For 12 crystals of space group Imm2 that contain selenium, the formation energy and density were calculated with MACE-MPA-0 using MACE, and the results are given below.

| crystal | formation energy (eV/atom) | density (g/cm³) |
|---|---|---|
| Zn3SeS2 | −0.7792 | 4.401 |
| Pb5Se2S3 | −0.5544 | 7.508 |
| Cu2GeSe3 | −0.2532 | 5.441 |
| Ge5Se2S3 | −0.2059 | 4.747 |
| SiGeSn2Se8 | −0.0653 | 5.187 |
| Mn2HgSe2S | −0.3621 | 5.258 |
| Ge3PbSe2S2 | −0.2767 | 5.290 |
| TiSnAs2Se2 | −0.4287 | 5.748 |
| Zn3TeSeS | −0.6334 | 4.923 |
| Sn5Se2S3 | −0.4240 | 5.110 |
| Zn2HgSe2S | −0.5424 | 5.837 |
| PtSnSe2S2 | −0.3692 | 6.149 |

Pb5Se2S3 has the highest density in the table, 7.508 g/cm³, and Zn3SeS2 has the lowest, 4.401 g/cm³. No clear connection between the density and the formation energy can be seen in this table.